**Crystals that contain bismuth and their density and volume per atom**

The table holds calculated density and volume per atom. It covers 15 crystals that contain bismuth. The calculations used PBE in VASP 6.6.1. The mass column needs no calculation. The formula fixes it.

| crystal | structure | density (g/cm³) | mean atomic mass (u) | volume per atom (Å³) |
|---|---|---|---|---|
| BiO4 | Pm-3m | 6.22 | 54.6 | 14.6 |
| Sc2GaBiO2 | P-3m1 | 5.92 | 66.8 | 18.7 |
| Lu2BiN2 | I4/mmm | 10.03 | 117.4 | 19.4 |
| PdBi2 | I4/mmm | 11.29 | 174.8 | 25.7 |
| GaBiSe2 | P4/mmm | 7.01 | 109.2 | 25.8 |
| Mg3BiSb | P3m1 | 4.86 | 80.7 | 27.6 |
| Na2Bi | CdI2 type | 4.84 | 85.0 | 29.1 |
| Ga4Bi3P | P-43m | 6.50 | 117.1 | 29.9 |
| SiBi2Te5 | R-3m | 7.38 | 135.5 | 30.5 |
| NdBi2S3 | Amm2 | 5.95 | 109.7 | 30.6 |
| BiTe | NiAs type | 7.90 | 168.3 | 35.4 |
| Bi2Te5 | P-3m1 | 7.04 | 150.9 | 35.6 |
| CaBi2 | I4/mmm | 6.92 | 152.7 | 36.6 |
| InBiSe4 | I222 | 4.76 | 106.6 | 37.2 |
| BiSb4 | R-3m | 6.16 | 139.2 | 37.5 |

Of all entries, PdBi2 has the highest density: 11.29 g/cm³. At the other end is InBiSe4, with 4.76 g/cm³. As a rule, the mean atomic mass is higher where the density is higher. The rule is not strict. Not every pair fits. For BiO4 the density is 6.22 g/cm³ and the mean atomic mass is 54.6 u. For InBiSe4 they are 4.76 g/cm³ and 106.6 u. The mean atomic mass of BiO4 is lower, although its density is higher. InBiSe4 has heavier atoms than BiO4. Still, InBiSe4 is the less dense crystal. Its atoms take up more room: 37.2 Å³ against 14.6 Å³. That explains the result fully. Likewise, the density of Lu2BiN2, 10.03 g/cm³, is higher than that of CaBi2, 6.92 g/cm³. The mean atomic mass of Lu2BiN2 is lower, however: 117.4 u compared with 152.7 u. Why is CaBi2 less dense than Lu2BiN2 despite its heavier atoms? The volume per atom of CaBi2 is 36.6 Å³. For Lu2BiN2 it is 19.4 Å³. Density equals mean atomic mass divided by volume per atom, and the volume difference outweighs the mass difference. Compare BiO4 and BiSb4. Density: 6.22 g/cm³ and 6.16 g/cm³. Mean atomic mass: 54.6 u and 139.2 u. Similar density, different mean atomic mass.